## Films with (10-11) faces, mean nearest-neighbour distance and surface energy

For 10 films with (10-11) faces we now have mean nearest-neighbour distance and surface energy, calculated at the MEAM level in LAMMPS 22 Jul 2025. They are all in the table.

```
crystal	crystal structure	film	mean nearest-neighbour distance (Å)	surface energy (J/m²)
Rh(10-11)	hcp	6.2 Å	2.681	2.75
Zr(10-11)	hcp	9.9 Å	3.101	2.41
Ti(10-11)	hcp	19.8 Å	2.870	2.36
Ni4Pd(10-11)	R-3m	8.9 Å	2.467	1.73
CuPt(10-11)	R-3m	9.2 Å	2.574	1.68
Ni2Cu3(10-11)	R-3m	4.4 Å	2.389	1.64
NiPd(10-11)	R-3m	4.6 Å	2.511	1.57
Cu(10-11)	hcp	7.9 Å	2.501	1.28
MgAl4(10-11)	R-3m	5.0 Å	2.804	0.82
Al(10-11)	hcp	10.9 Å	2.822	0.72
```

In this table, mean nearest-neighbour distance and surface energy don't show any clear relation. The surface energy runs from 0.72 J/m² for Al(10-11) up to 2.75 J/m² for Rh(10-11).